For 9 crystals that contain boron, the formation energy and mean nearest-neighbour distance were calculated with optB88-vdW, using SIESTA 5.4.2, and are given below.

| crystal | formation energy (eV/atom) | mean nearest-neighbour distance (Å) |
|---|---|---|
| HfMnB (P-62m) | −0.57 | 2.362 |
| B7Sb3P4 (R3m) | 0.05 | 2.056 |
| AlGaIn2B2As6 (Cm) | −0.10 | 2.282 |
| GaBAsP (R3m) | −0.14 | 2.128 |
| Rh2B (Pnnm) | −0.24 | 2.115 |
| BN (P6_3/mmc) | −1.61 | 1.459 |
| AlGa2In2BAs6 (Cm) | −0.21 | 2.403 |
| HfCoB (P-62m) | −0.71 | 2.328 |
| BN (rock salt) | 0.17 | 1.764 |

Within this table, no clear connection was found between the mean nearest-neighbour distance of a crystal and its formation energy. The calculated mean nearest-neighbour distance was largest for AlGa2In2BAs6 (2.403 Å) and smallest for BN (P6_3/mmc) (1.459 Å).